# Computed defect formation energy and maximum shift of a host atom in hydrogen interstitials in crystals that contain oxygen

This table summarizes calculated values of defect formation energy and maximum shift of a host atom for 11 hydrogen interstitials in crystals that contain oxygen. Each value comes from SevenNet-l3i5+D3(BJ), as implemented in SevenNet.

\begin{tabular}{lrrrr}
\hline
crystal & crystal structure & defect & defect formation energy (eV) & max. shift of a host atom (Å) \\
\hline
BaCuB2O5 & C2 & H interstitial, cell of 28 atoms & -0.64 & 0.71 \\
InHO2 & Pmn2\_1 & H interstitial, cell of 33 atoms & 0.62 & 0.37 \\
Y2O3 & Ia-3 & H interstitial, cell of 41 atoms & 1.13 & 0.29 \\
SiSn3O8 & Cmmm & H interstitial, cell of 25 atoms & 0.78 & 0.28 \\
TiO2 & Pbcn & H interstitial, cell of 25 atoms & 0.37 & 0.23 \\
LaSc2GaO6 & R3 & H interstitial, cell of 41 atoms & 1.02 & 0.22 \\
GeSnO4 & P2/c & H interstitial, cell of 25 atoms & 0.85 & 0.19 \\
SrTiO3 & cubic perovskite & H interstitial, cell of 41 atoms & 3.10 & 0.19 \\
Rh2O3 & R-3c & H interstitial, cell of 41 atoms & 0.34 & 0.17 \\
ZrHfPb2O6 & R3m & H interstitial, cell of 31 atoms & 2.07 & 0.16 \\
K2TaNbO6 & P4/mmm & H interstitial, cell of 31 atoms & 0.61 & 0.14 \\
\hline
\end{tabular}

There is no evident connection here between the maximum shift of a host atom and the defect formation energy. The maximum shift of a host atom ranges from 0.14 Å for the H interstitial in K2TaNbO6 to 0.71 Å for the H interstitial in BaCuB2O5.

The defect energies are for neutral defects, with atoms exchanged with the pure elements.